For 10 crystals that contain oxygen I have put together the band gaps below. None of these numbers are measured. They come from LDA calculations run in SIESTA. The crystal structures themselves had been relaxed beforehand with a different method, PBE. The mean atomic mass is not a result of the calculations. It follows directly from the formula. Expect LDA band gaps to be smaller than what is measured, as is usually the case. Calculations of this sort don't establish that each crystal can be made, and some of them exist only on paper.

| crystal | structure | mean atomic mass (u) | band gap (eV) |
|---|---|---|---|
| Mn3O4 | F-43m | 33 | 0.000 |
| CrPS2O2 | Cmmm | 30 | 0.000 |
| BaSrRu2O6 | P4/mmm | 52 | 0.000 |
| Ba2TiRuO6 | P4/mmm | 52 | 0.000 |
| LiAuPdO2 | Imm2 | 68 | 0.164 |
| Ba3ZrSn2O9 | P-3m1 | 59 | 2.129 |
| Sr3Nb2CdO9 | P-3m1 | 47 | 2.834 |
| Ba2ZrO4 | I4/mmm | 61 | 2.959 |
| TaAlO4 | Pbcn | 45 | 3.056 |
| TaAlO4 | C2/m | 45 | 3.880 |

I could not find any clear connection between the band gap and the mean atomic mass in these crystals.